**A table of defect formation energy and outward shift of the neighbours for point defects in crystals that contain silicon**

Listed in the table are the defect formation energy and outward shift of the neighbours of 14 point defects in crystals that contain silicon, computed with PET-OMAD-S using the UPET 0.3.1 code.

| crystal | crystal structure | defect | defect formation energy (eV) | mean outward shift of neighbours (Å) |
|---|---|---|---|---|
| WSiC2 | P3m1 | Si-on-C antisite (next to 4 Si), cell of 32 atoms | 2.8 | 0.33 |
| SiGe2C | P3m1 | Ge-on-Si antisite (next to 4 C), cell of 32 atoms | 0.6 | 0.08 |
| Si4Ge2SnC3 | R3m | Ge-on-Si antisite (site 2 of 4), cell of 30 atoms | 0.2 | 0.05 |
| Si3Ge7 | R3m | Ge-on-Si antisite (site 2 of 3), cell of 30 atoms | 0.0 | 0.04 |
| WSi2 | I4/mmm | W-on-Si antisite, −1.2% biaxial strain in the (001) plane, cell of 27 atoms | 2.6 | 0.02 |
| W3MoSi8 | Cmmm | Mo-on-W antisite (site 1 of 2), cell of 36 atoms | −0.5 | 0.00 |
| RuSi | P2_13 | Ru-on-Si antisite, cell of 32 atoms | 4.5 | 0.00 |
| TaWSi4 | C2/m | W vacancy, cell of 35 atoms | 3.7 | −0.03 |
| Ti7NiSi8 | Cm | Si vacancy (site 6 of 6), cell of 31 atoms | 2.2 | −0.03 |
| TiSi | Cmmm | Si-on-Ti antisite, cell of 32 atoms | 2.1 | −0.03 |
| TiMoSi2 | Pmn2_1 | Si vacancy (next to 3 Mo, 2 Si and 4 Ti), cell of 31 atoms | 2.1 | −0.04 |
| Ru4SiGe3 | R3 | Ru vacancy (next to 6 Ge, 6 Ru and 1 Si), cell of 31 atoms | 0.7 | −0.06 |
| HfReSi | P-62m | Hf vacancy, cell of 26 atoms | 4.6 | −0.06 |
| SiO2 | P3_221 | O vacancy, cell of 26 atoms | 1.1 | −0.31 |

At one end of the range is the Si-on-C antisite in WSiC2, whose outward shift of the neighbours is largest in the table at 0.33 Å, and at the other end is the O vacancy in SiO2, whose outward shift of the neighbours is smallest, at −0.31 Å. There is no obvious tendency connecting outward shift of the neighbours and defect formation energy in this table, so one cannot be used to guess the other. Averaged over the 3 crystals that contain carbon, the outward shift of the neighbours is 0.15 Å. For the remaining crystals the average is −0.05 Å. Two conventions apply to the defects: they are neutral, and their energies are for atoms exchanged with the pure elements.